The formation energy and density of 18 crystals that contain silicon were calculated with PBE by means of CP2K. The values are reported in the table below. The mean atomic mass given in the table is not a result of the calculations but follows directly from the formula.

```
crystal     structure  formation energy (eV/atom)  mean atomic mass (u)  density (g/cm³)
Si7C              R3m                       0.231                 26.08              2.4
AlCuSi2O6        C2/c                      −2.348                 24.27              2.9
Si6GeSn           R3m                       0.092                 44.98              3.3
Si7Sn3           Imm2                       0.145                 55.27              3.7
SiGe               Cm                       0.017                 50.36              3.8
Si5GeSn2         Pmm2                       0.119                 56.31              3.8
Si2Ge3Sn         Imm2                       0.057                 65.46              4.5
Si2GeSnO8        Cmm2                      −1.918                 31.29              5.4
Zr2Si3Ge         C2/m                      −0.662                 56.56              5.4
NbV3Si3Ge          Pm                      −0.269                 50.33              5.8
Zr2HfTiSi4         Pm                      −0.869                 65.14              6.4
NiPtSi4          R-3m                      −0.331                 61.02              6.8
TaNbSiGe         Pmm2                      −0.238                 93.64              9.3
Hf5SiN8           I-4                      −1.449                 73.76              9.4
WSi2           P6_422                      −0.216                 80.00              9.8
TaSiGe             Cm                      −0.240                 93.89              9.9
CoPtSiGe       Pmn2_1                      −0.419                 88.68             10.2
LuPt2Si2       I4/mmm                      −0.940                124.26             12.1
```

At one end of the range lies LuPt2Si2, with a density of 12.1 g/cm³, and at the other end lies Si7C, with a density of 2.4 g/cm³. The density and the mean atomic mass are broadly related in the same sense, a higher density usually going with a higher mean atomic mass. An exception is provided by Si2GeSnO8 and Si7Sn3. The density is higher for Si2GeSnO8, at 5.4 g/cm³ compared with 3.7 g/cm³, yet the mean atomic mass of Si2GeSnO8 is lower, at 31.29 u compared with 55.27 u. Since density is the mean atomic mass divided by the volume per atom, the heavier atoms of Si7Sn3 are outweighed by the space they occupy. The volume per atom is 24.70 Å³ for Si7Sn3 and 9.62 Å³ for Si2GeSnO8, and this difference accounts for the lower density of Si7Sn3. The mean density is 9.7 g/cm³ among the 3 crystals that contain platinum and 5.7 g/cm³ among the remaining ones. Not all of the crystals considered here are necessarily accessible in practice. Calculations of this kind do not decide that question, and some of the crystals exist only on paper.